Point defects in crystals that contain ruthenium compared by density of states near the Fermi level, distance to the site's neighbours and change in volume per atom

Here are 6 point defects in crystals that contain ruthenium, each with its density of states near the Fermi level, distance to the site's neighbours and change in volume per atom. None of these numbers is measured. They come from LAK calculations that I ran in VASP.

```
crystal    crystal structure                                                              defect  DOS within 0.4 eV of the Fermi level (states/eV per atom)  mean distance to neighbours (Å)  change in volume (%)
NbRu3             Cu3Au type                                                            16.7% Co                                                        1.1                           2.7585                −2.749
Ru                       fcc                                          Co-doped, cell of 27 atoms                                                        1.1                           2.6932                −0.843
LaRu2Si2              I4/mmm                                                              25% Sb                                                        0.4                           2.6018                 6.053
YRu3B2                P6/mmm                                                               25% P                                                        0.5                           2.2914                 4.793
IrRuO4                  Cmmm  P-doped, −1.5% biaxial strain in the (100) plane, cell of 24 atoms                                                        0.5                           2.1395                 3.932
Ba2HfRuO6              Fm-3m                                                             16.7% N                                                        0.1                           2.0933                 2.119
```

The distances to the site's neighbours range from 2.0933 Å for Ba2HfRuO6 with 16.7% N up to 2.7585 Å for NbRu3 with 16.7% Co. Crystals with a larger distance to the site's neighbours mostly turn out to have a higher density of states near the Fermi level as well. The rule does not hold for LaRu2Si2 with 25% Sb compared with P-doped IrRuO4. Its distance to the site's neighbours is larger (2.6018 Å versus 2.1395 Å), but its density of states near the Fermi level is lower (0.4 states/eV per atom versus 0.5 states/eV per atom).